The table gives calculated values of the density of states near the Fermi level, mean nearest-neighbour distance, density and formation energy for 11 crystals that contain sulfur. The calculations were done in SIESTA 5.4.2 with LDA.

| crystal | structure | DOS within 0.2 eV of the Fermi level (states/eV per atom) | mean nearest-neighbour distance (Å) | density (g/cm³) | formation energy (eV/atom) |
|---|---|---|---|---|---|
| Au3PS4 | I-42m | 0.053 | 2.23 | 7.76 | -0.01 |
| Sc2Ni3S2 | R-3m | 0.451 | 2.29 | 5.59 | -0.97 |
| Zn4As2S | P3m1 | 0.099 | 2.31 | 4.76 | -0.02 |
| Nb2CS2 | P-3m1 | 0.264 | 2.32 | 5.72 | -1.14 |
| VS | NiAs type | 0.676 | 2.34 | 5.47 | -1.25 |
| SiS2 | P6_3/mmc | 0.181 | 2.36 | 3.01 | -0.46 |
| ReMo2SeS5 | Cm | 0.471 | 2.40 | 6.65 | -0.89 |
| Rh3Pb2S2 | R-3m | 0.503 | 2.46 | 10.18 | -0.47 |
| TlCu2S2 | I4/mmm | 0.507 | 2.50 | 7.42 | -0.34 |
| MoSnS4 | P-4m2 | 0.802 | 2.53 | 5.09 | -0.44 |
| NbInS4 | R-3m | 0.485 | 2.54 | 4.79 | -0.85 |

The density of states near the Fermi level and the mean nearest-neighbour distance seem to follow each other: in most cases, a crystal with a higher density of states near the Fermi level also has a larger mean nearest-neighbour distance. VS and NbInS4 go against this tendency. VS has the higher density of states near the Fermi level of the two (0.676 states/eV per atom against 0.485 states/eV per atom), but its mean nearest-neighbour distance (2.34 Å) is smaller than that of NbInS4 (2.54 Å). Sc2Ni3S2 and SiS2 also go against the tendency. Although Sc2Ni3S2 has a higher density of states near the Fermi level than SiS2, at 0.451 states/eV per atom versus 0.181 states/eV per atom, the mean nearest-neighbour distance of Sc2Ni3S2 is smaller, with 2.29 Å against 2.36 Å for SiS2. Of the crystals in the table, NbInS4 has the largest mean nearest-neighbour distance, at 2.54 Å, and Au3PS4 has the smallest mean nearest-neighbour distance, at 2.23 Å.

It is common for LDA to give slightly too small volumes, and as a result slightly too high densities.